Calculated change in volume per atom and distance to the site's neighbours for point defects in crystals that contain germanium

We calculated the change in volume per atom and distance to the site's neighbours of 7 point defects in crystals that contain germanium with SevenNet-0. The calculations were run in SevenNet 0.13.0, and the results are collected in the table below.

```
crystal	crystal structure	defect	change in volume (%)	mean distance to neighbours (Å)
Si2GeC	Cmm2	25% As	-0.063	2.416
Si2Ge	C2/m	8.33% Ga	0.128	2.432
Si5Ge3	P3m1	Al-doped, cell of 32 atoms	0.434	2.456
Si2GeSn	R3m	As-doped, cell of 28 atoms	-1.446	2.477
Si9Ge	R3m	Mg-doped, cell of 40 atoms	1.292	2.568
Mn4Si3Ge	R3	16.7% As	1.052	2.655
TiGe2	Fddd	25% Hf	2.563	2.871
```

Of the crystals listed, TiGe2 with 25% Hf has the largest change in volume per atom, at 2.563 %, and As-doped Si2GeSn has the smallest change in volume per atom, at -1.446 %. The change in volume per atom and the distance to the site's neighbours tend to go together here. Where the change in volume per atom is larger, the distance to the site's neighbours is mostly larger as well. Compare Si2Ge with 8.33% Ga with As-doped Si2GeSn: the change in volume per atom of Si2Ge with 8.33% Ga is larger (0.128 % against -1.446 %), while its distance to the site's neighbours is smaller (2.432 Å against 2.477 Å). This runs against the tendency.